We calculated the volume per atom and band gap of 8 crystals that contain phosphorus with PBEsol+U. The runs were done in VASP 6.6.1. The table below collects the results. The mean atomic mass follows from the composition. It is not an output of the calculations.

| crystal | structure | mean atomic mass (u) | volume per atom (Å³) | band gap (eV) |
|---|---|---|---|---|
| Ba3CdP2O | P4/mmm | 86.0 | 31.28 | 0.40 |
| Ba3ZnP2O | P4/mmm | 79.3 | 30.01 | 0.41 |
| LuZn3As2P | P-6m2 | 78.8 | 24.22 | 0.82 |
| Ba3MgP2O | P4/mmm | 73.5 | 31.29 | 0.45 |
| FePI | Pmn2_1 | 71.2 | 17.49 | 0.69 |
| ScNiP | half-Heusler | 44.9 | 14.39 | 0.30 |
| Zn2SiGeP4 | I-4 | 44.4 | 19.10 | 1.04 |
| Zn2GaPN4 | I-4 | 35.9 | 10.15 | 3.09 |

In most cases, the crystals with a higher mean atomic mass also have a larger volume per atom. An exception appears for Ba3ZnP2O and Ba3MgP2O. Their mean atomic masses are 79.3 u and 73.5 u, so the mean atomic mass of Ba3ZnP2O is higher. Their volumes per atom are 30.01 Å³ and 31.29 Å³, so the volume per atom of Ba3ZnP2O is smaller.

Among these crystals, the volume per atom is largest for Ba3MgP2O (31.29 Å³). It is smallest for Zn2GaPN4 (10.15 Å³). For the 3 crystals that contain oxygen, the volume per atom averages 30.86 Å³. For the others, it averages 17.07 Å³.